**Computed longitudinal speed of sound, volume per atom and Poisson's ratio across crystals of space group P-43m**

The table lists the longitudinal speed of sound, volume per atom and Poisson's ratio of 10 crystals of space group P-43m, calculated with PET-OMat-S in UPET.

\begin{tabular}{lrrr}
\hline
crystal & longitudinal speed of sound (km/s) & volume per atom (Å³) & Poisson's ratio \\
\hline
Ga3InSb4 & 3.76 & 31.6 & 0.26 \\
Ga3InAs4 & 4.42 & 25.3 & 0.26 \\
Zr4NiPd3Sn4 & 4.95 & 21.2 & 0.29 \\
Zr4Co4BiSb3 & 5.10 & 19.2 & 0.23 \\
Ta3SiC4 & 5.32 & 13.3 & 0.37 \\
Ga3InP4 & 5.45 & 22.2 & 0.25 \\
Li4Zn4As3P & 5.47 & 17.2 & 0.19 \\
Li4Zn4AsP3 & 5.77 & 16.3 & 0.14 \\
MoSi3C4 & 8.85 & 11.2 & 0.28 \\
Si3C5 & 12.45 & 9.3 & 0.15 \\
\hline
\end{tabular}

At 31.6 Å³, the volume per atom of Ga3InSb4 is the largest in the set. That of Si3C5, 9.3 Å³, is the smallest. The longitudinal speed of sound is mostly lower where the volume per atom is larger, though not in every case.

The tendency does not hold for Ga3InP4 and Zr4Co4BiSb3. The volume per atom of Ga3InP4 is larger, 22.2 Å³ against 19.2 Å³, but its longitudinal speed of sound, 5.45 km/s, is higher than that of Zr4Co4BiSb3, 5.10 km/s. One more deviation occurs between Li4Zn4As3P and Ta3SiC4. Despite the larger volume per atom of Li4Zn4As3P (17.2 Å³, compared with 13.3 Å³ for Ta3SiC4), its longitudinal speed of sound is higher: 5.47 km/s against 5.32 km/s.